### Change in volume per atom and maximum atomic spin moment across point defects in crystals that contain silicon

Using GPAW 26.7.0 with PBE, the change in volume per atom and maximum atomic spin moment were calculated for 16 point defects in crystals that contain silicon, and the results are collected below.

| crystal | crystal structure | defect | change in volume (%) | max. spin moment of an atom (μB) |
|---|---|---|---|---|
| MoSiGe | I4mm | Mn-doped, cell of 27 atoms | -1.007 | 0.82 |
| Si3Ge3SnC | Cm | Nb-doped, cell of 32 atoms | -1.015 | 0.63 |
| Si3N4 | P31c | C-doped, cell of 28 atoms | 1.144 | 0.23 |
| CoSi | R3 | 25% Fe, +1.6% biaxial strain in the (111) plane | 0.336 | 0.45 |
| YNbSi2O8 | I-4 | In-doped, cell of 24 atoms | 8.060 | 0.14 |
| SiGe2 | C2/m | 12.5% Mn | 0.410 | 3.15 |
| SiPbB2O6 | R-3 | Sb-doped, cell of 40 atoms | 0.015 | 0.35 |
| ScTaSi2O8 | I-4m2 | 25% Al | 1.869 | 0.10 |
| SiGeN2O | Cm | F-doped, cell of 30 atoms | 1.595 | 0.10 |
| BaSi6N8 | Imm2 | C-doped, cell of 30 atoms | 0.907 | 0.21 |
| TiSi5C6 | P3m1 | 16.7% B | 2.578 | 0.40 |
| TiPtSi | half-Heusler | 12.5% Mn | -0.150 | 3.37 |
| SiGeO4 | I-4 | Al-doped, cell of 30 atoms | 3.288 | 0.13 |
| Ru4Si3Ge | R3 | 6.25% Mn | -0.680 | 1.08 |
| Na2Al2SiGe | P4mm | Ti-doped, cell of 24 atoms | -0.119 | 0.91 |
| Si5GeN8 | Pm | S-doped, cell of 28 atoms | 2.732 | 0.19 |

In general, the maximum atomic spin moment is smaller where the change in volume per atom is larger, although the trend is not strict. The tendency does not hold for SiGe2 with 12.5% Mn and Nb-doped Si3Ge3SnC. Although SiGe2 with 12.5% Mn has a larger change in volume per atom (0.410 %, against -1.015 % for Nb-doped Si3Ge3SnC), its maximum atomic spin moment of 3.15 μB is larger than the 0.63 μB of Nb-doped Si3Ge3SnC.